A table of minimum direct gap, electron affinity and ionisation energy for films that contain gallium

In this example we look at 16 films that contain gallium. For each of them the table gives the minimum direct gap, electron affinity and ionisation energy, all calculated with LDA using SIESTA. The geometry of each crystal was taken from a previous relaxation, which used PBE as its method.

```
crystal,crystal structure,film,minimum direct gap (eV),electron affinity (eV),ionisation energy (eV)
GaSb(110),zinc blende,8.8 Å,0.8,4.126,4.65
Ga3InSb4(11-20),R3m,8.9 Å,0.8,4.082,4.67
Ga3SbAs2(010),Imm2,18.8 Å,0.3,4.434,4.73
GaIn2Sb2As(11-20),P3m1,9.0 Å,0.8,4.056,4.81
Al2GaSb3(11-20),P3m1,8.8 Å,1.2,4.062,4.83
GaIn5As6(010),Cm,13.0 Å,0.4,4.542,4.98
GaAlSb2(010),Cm,4.4 Å,1.4,3.852,5.06
Al3Ga2Sb4As(100),Imm2,4.3 Å,0.8,4.234,5.06
GaInSbAs(11-20),R3m,4.4 Å,1.5,3.848,5.16
Ga2InSbAs2(11-20),P3m1,4.3 Å,1.6,3.879,5.21
Ga3SbAsP(11-20),P3m1,4.1 Å,1.7,3.828,5.29
Al2GaAs3(100),Imm2,6.1 Å,0.7,5.016,5.36
GaInBAs3(11-20),P3m1,3.9 Å,1.5,3.914,5.43
AlGaAsN(11-20),R3m,3.5 Å,2.1,3.432,5.56
GaCuSe2(110),I-42d,4.0 Å,1.9,4.008,5.88
GaN(110),zinc blende,8.0 Å,1.5,4.541,5.97
```

If we sort the table by electron affinity, Al2GaAs3(100) comes out on top with 5.016 eV, and AlGaAsN(11-20) sits at the bottom with 3.432 eV. The minimum direct gap and the electron affinity generally move in opposite directions here: where the minimum direct gap is larger, the electron affinity is usually smaller. An exception can be found in GaN(110) and GaIn2Sb2As(11-20). With 1.5 eV, GaN(110) has a larger minimum direct gap than GaIn2Sb2As(11-20) with 0.8 eV, yet its electron affinity (4.541 eV) is larger than the electron affinity of GaIn2Sb2As(11-20) (4.056 eV).